Films with (11-20) faces: net spin moment per atom, density of states near the Fermi level and mean nearest-neighbour distance

The table below lists net spin moment per atom, density of states near the Fermi level and mean nearest-neighbour distance for 8 films with (11-20) faces, calculated with PBEsol in VASP 6.6.1.

| crystal | crystal structure | film | net moment per atom (μB) | DOS within 0.2 eV of the Fermi level (states/eV per atom) | mean nearest-neighbour distance (Å) |
|---|---|---|---|---|---|
| MnSb(11-20) | NiAs type | 8.0 Å | 1.595 | 0.7 | 2.654 |
| CrSb(11-20) | NiAs type | 3.9 Å | 1.499 | 0.5 | 2.664 |
| CoPt(11-20) | WC type | 8.0 Å | 1.162 | 1.4 | 2.465 |
| Co2Cu(11-20) | CdI2 type | 4.9 Å | 1.145 | 0.9 | 2.349 |
| CoPd(11-20) | – | 8 Å, Pd at the surface | 1.125 | 1.2 | 2.419 |
| CoAg(11-20) | R-3m | 9.3 Å | 0.862 | 1.1 | 2.487 |
| Ti7Se2S5(11-20) | – | 11 Å, Se at the surface | 0.224 | 0.6 | 2.441 |
| CrB2(11-20) | – | 7 Å, Cr at the surface | 0.120 | 0.6 | 1.865 |

The net spin moment per atom of MnSb(11-20) is the largest in the set (1.595 μB), and that of CrB2(11-20) is the smallest (0.120 μB). In most cases, the crystal with the larger mean nearest-neighbour distance also has the larger net spin moment per atom. CoAg(11-20) and Co2Cu(11-20) do not fit the tendency. The mean nearest-neighbour distance of CoAg(11-20) is larger (2.487 Å against 2.349 Å), while its net spin moment per atom is smaller (0.862 μB against 1.145 μB). The mean nearest-neighbour distance of CoPt(11-20) (2.465 Å) is close to that of Ti7Se2S5(11-20) (2.441 Å). Their net spin moment per atom values, 1.162 μB and 0.224 μB, are not.